For 12 crystals that contain tungsten, the bulk modulus and Poisson's ratio were calculated with PET-OMat-S using UPET, and the results are collected below.

| crystal | structure | bulk modulus (GPa) | Poisson's ratio |
|---|---|---|---|
| HfWSiC | R3m | 188.04 | 0.408 |
| HfNb2WN2 | P4mm | 226.21 | 0.364 |
| Ni2W3 | Immm | 241.46 | 0.361 |
| Ti6CoNi2W3 | Cmmm | 167.19 | 0.356 |
| TiTaW2Si4 | Pmm2 | 178.90 | 0.345 |
| CoIrW | Imma | 284.57 | 0.297 |
| CrW | Cmmm | 251.72 | 0.289 |
| TiWCN | P2/m | 289.48 | 0.285 |
| TaAl6W | Cmmm | 131.13 | 0.240 |
| HfTi5W2C8 | C2/m | 270.49 | 0.224 |
| TiWSi4 | F222 | 179.14 | 0.216 |
| WMoSi3Ge | Amm2 | 196.21 | 0.199 |

No clear trend connects Poisson's ratio with bulk modulus in this set. Values of bulk modulus range from 131.13 GPa for TaAl6W to 289.48 GPa for TiWCN.